**Computed mean nearest-neighbour distance and surface energy for films that contain ruthenium**

Using VASP at the PBEsol level, we obtained the mean nearest-neighbour distance and surface energy of 9 films that contain ruthenium, as listed below.

| crystal | crystal structure | film | mean nearest-neighbour distance (Å) | surface energy (J/m²) |
|---|---|---|---|---|
| Fe2Ni3Ru(110) | P4/mmm | 5.3 Å | 2.444 | 2.73 |
| IrRu(11-20) | WC type | 4.1 Å | 2.474 | 3.56 |
| NiRu(11-20) | R-3m | 9.1 Å | 2.476 | 2.96 |
| NiRuMo(001) | C2/m | 12.0 Å | 2.521 | 3.26 |
| RhRu(11-20) | R-3m | 6.7 Å | 2.545 | 3.10 |
| Al4RuOs(100) | C2/m | 8.4 Å | 2.579 | 2.00 |
| TaAlRu2(110) | P4/mmm | 8.7 Å | 2.588 | 2.67 |
| TiTaRu2(110) | P4/mmm | 8.7 Å | 2.605 | 2.56 |
| RuPb2(100) | rutile | 16.8 Å | 2.660 | 1.06 |

With few exceptions, the mean nearest-neighbour distance is smaller where the surface energy is higher. One departure from this trend involves NiRuMo(001) and Fe2Ni3Ru(110): although the surface energy of NiRuMo(001) is higher (3.26 J/m² versus 2.73 J/m²), its mean nearest-neighbour distance, 2.521 Å, is larger than that of Fe2Ni3Ru(110), 2.444 Å. RuPb2(100) shows the largest mean nearest-neighbour distance in the set, 2.660 Å, and Fe2Ni3Ru(110) the smallest, 2.444 Å.